Calculated with PBEsol in VASP 6.6.1: transverse speed of sound and effective hole mass for 14 crystals of space group Pm.

| crystal | transverse speed of sound (km/s) | hole mass (mₑ) |
|---|---|---|
| CsRbGe2I6 | 0.858 | 0.721 |
| In4TeS3 | 1.876 | 0.377 |
| AlGaIn2Se4 | 1.990 | 0.308 |
| AlIn3S4 | 2.135 | 0.421 |
| MgZnCd2S4 | 2.217 | 0.455 |
| Ga3InS4 | 2.337 | 0.617 |
| Al3GaSb3As | 2.619 | 0.178 |
| Al4Ga2Sb3As2P | 2.825 | 0.154 |
| K2Y2S3O | 2.895 | 0.629 |
| Mg3Zn3W2N8 | 3.059 | 1.361 |
| Al6As5P | 3.404 | 0.249 |
| Al3InP4 | 3.627 | 0.366 |
| SiGeSn2O8 | 4.242 | 1.510 |
| SiGe2SnO8 | 4.637 | 1.339 |

Of all entries, SiGe2SnO8 has the highest transverse speed of sound, 4.637 km/s, and CsRbGe2I6 the lowest transverse speed of sound, 0.858 km/s. No clear relation between transverse speed of sound and effective hole mass shows in this table. The 3 crystals that contain oxygen have a mean transverse speed of sound of 3.925 km/s, the rest 2.450 km/s. These calculations do not show whether all of these crystals can be made. Some exist only on paper.